## Selected crystals of two elements: calculated minimum direct gap and effective hole mass

The 7 crystals of two elements below are listed with their minimum direct gap and effective hole mass, computed by WC in GPAW. The atomic positions and cell shapes come from an earlier relaxation with r2SCAN. The mean atomic mass is not a calculated result. It follows from the chemical formula.

```
crystal     structure  minimum direct gap (eV)  mean atomic mass (u)  hole mass (mₑ)
Si9Pb             I-4                      1.0                 46.00           0.202
IrAs2          P2_1/c                      1.0                114.02           0.490
Be2C     antifluorite                      4.2                 10.01           0.314
Si13Ge             Cm                      0.7                 31.27           0.211
Si3N4          P6_3/m                      4.4                 20.04           1.002
CdP2           I4_122                      1.5                 58.12           0.546
CaCl2          rutile                      5.2                 36.99           2.247
```

The minimum direct gap ranges from 0.7 eV for Si13Ge to 5.2 eV for CaCl2. Crystals with a larger minimum direct gap tend to have a larger effective hole mass. Counter to this, Si9Pb combines a larger minimum direct gap than Si13Ge (1.0 eV against 0.7 eV) with a smaller effective hole mass (0.202 mₑ against 0.211 mₑ).